The table covers 7 single layers. Its columns give the minimum direct gap and ionisation energy, computed with HSE03 in the unnamed code. The structures were relaxed beforehand with PBEsol.

| crystal | minimum direct gap (eV) | ionisation energy (eV) |
|---|---|---|
| TiS2 | 0.9 | 6.0 |
| HfSeS | 1.6 | 7.1 |
| MoSeS | 2.0 | 5.9 |
| WSeS | 2.1 | 5.6 |
| MgHgBr4 | 3.1 | 7.5 |
| MgCdBr4 | 4.6 | 7.8 |
| MgZnBr4 | 4.8 | 7.8 |

Compare the ionisation energy with the minimum direct gap. In most cases the crystal whose ionisation energy is higher also has the larger minimum direct gap. TiS2 and WSeS break the pattern. With 6.0 eV against 5.6 eV, TiS2 has the higher ionisation energy. Its minimum direct gap of 0.9 eV is smaller than the 2.1 eV of WSeS. Of all the crystals here, MgZnBr4 has the largest minimum direct gap: 4.8 eV. At the other end sits TiS2, with 0.9 eV.